This record gives calculated product of resistivity and mean free path and Drude plasma energy for 10 crystals with the fcc structure. The calculations were run in Elk 10.4.9 with WC. Before these calculations, all structures were relaxed with PBEsol.

```
crystal	resistivity × mean free path (×10⁻¹⁶ Ω m²)	Drude plasma energy (eV)
Ba	19.91	2.93
Ca	11.65	4.11
Li	9.38	6.66
Au	8.43	8.87
Ag	8.33	9.22
Cu	6.57	9.04
Al	5.10	12.38
Pd	4.09	7.46
Ir	3.67	10.74
Rh	3.20	10.25
```

In most cases, the crystals with the larger product of resistivity and mean free path showed the lower Drude plasma energy. Against the tendency, Ag shows a larger product of resistivity and mean free path than Pd (8.33 ×10⁻¹⁶ Ω m² vs. 4.09 ×10⁻¹⁶ Ω m²), while its Drude plasma energy is higher (9.22 eV vs. 7.46 eV). The tendency also failed for Al compared with Rh. The product of resistivity and mean free path was larger for Al, at 5.10 ×10⁻¹⁶ Ω m² against 3.20 ×10⁻¹⁶ Ω m² for Rh, and yet the Drude plasma energy of Al, at 12.38 eV, was higher than the 10.25 eV of Rh. The product of resistivity and mean free path was largest for Ba (19.91 ×10⁻¹⁶ Ω m²) and smallest for Rh (3.20 ×10⁻¹⁶ Ω m²).